This table gives calculated values of electron affinity and band gap for 13 films with (010) faces. The calculations were done with PBE+D3 in CP2K. The crystal structures used here had already been relaxed with PBEsol, which is a different method.

\begin{tabular}{lrrrr}
\hline
crystal & crystal structure & film & electron affinity (eV) & band gap (eV) \\
\hline
SrCa3O4(010) & C2/m & 5.2 Å & 1.739 & 1.370 \\
SiGeO4(010) & Pc & 10.2 Å & 4.472 & 3.566 \\
SiGe2Sn(010) & Fmm2 & 9.9 Å, H-capped & 3.945 & 0.604 \\
MgZn3O4(010) & Cm & 8.1 Å & 4.120 & 1.735 \\
CdAs(010) & Pbca & 3.9 Å & 3.554 & 0.918 \\
CsPbBr3(010) & Pnma & 4.5 Å & 2.427 & 3.836 \\
AlGaInAs3(010) & Imm2 & 8.2 Å & 4.000 & 1.004 \\
Ge7C(010) & Cm & 3.8 Å & 4.333 & 0.663 \\
Zn2Cd2TeSe3(010) & Cm & 6.3 Å & 3.725 & 1.865 \\
ZnHg2Te2S(010) & Imm2 & 6.6 Å & 4.030 & 0.600 \\
BiF3(010) & Pnma & 7.2 Å & 4.121 & 4.423 \\
GaAlN2(010) & Cm & 7.9 Å & 3.454 & 2.277 \\
InAlN2(010) & Pna2\_1 & 13.3 Å & 4.196 & 1.387 \\
\hline
\end{tabular}

Sorting the table by electron affinity does not put the band gap into any recognisable order. Two crystals can share nearly the same electron affinity and still differ in band gap: MgZn3O4(010) has 4.120 eV and 1.735 eV, while BiF3(010) has 4.121 eV and 4.423 eV. The largest electron affinity in this table is that of SiGeO4(010), 4.472 eV, while the smallest is that of SrCa3O4(010), 1.739 eV.